Ionisation energy and band gap of films with (110) faces

We now look at 14 films with (110) faces. Their ionisation energy and band gap, as given below, come from PBEsol calculations carried out in the unnamed code.

```
crystal	crystal structure	film	ionisation energy (eV)	band gap (eV)
BeSnP2(110)	I-42d	5.7 Å	5.3	0.2
NiWO4(110)	P2/c	10.6 Å	7.2	0.3
Al3P2N(110)	–	12 Å, N at the surface	4.8	0.5
YScInN3(110)	I4mm	7.0 Å	3.7	0.9
GaAlN2(110)	P4/mmm	12.4 Å	4.4	0.9
Pb2SeS(110)	P4mm	12.3 Å	4.4	1.0
PbSe(110)	rock salt	4.4 Å	4.8	1.5
CuCl(110)	zinc blende	11.2 Å	5.4	1.5
InP(110)	zinc blende	4.2 Å	5.4	1.7
ZnTe(110)	zinc blende	10.7 Å	5.1	1.7
MgZnTe2(110)	I-42d	20.0 Å	5.5	2.0
KNaSe(110)	half-Heusler	5.2 Å	3.7	2.0
Cs2PtH2Br4(110)	–	8 Å, H at the surface	5.5	2.6
HfNF(110)	half-Heusler	12.7 Å	5.0	3.2
```

Although BeSnP2(110) and CuCl(110) share nearly the same ionisation energy, 5.3 eV and 5.4 eV, they differ clearly in band gap, which is 0.2 eV for BeSnP2(110) and 1.5 eV for CuCl(110). If we compare the ionisation energy with the band gap, no consistent pattern appears for these crystals. For the 3 crystals that contain selenium, the mean ionisation energy comes to 4.3 eV. The remaining crystals average 5.2 eV.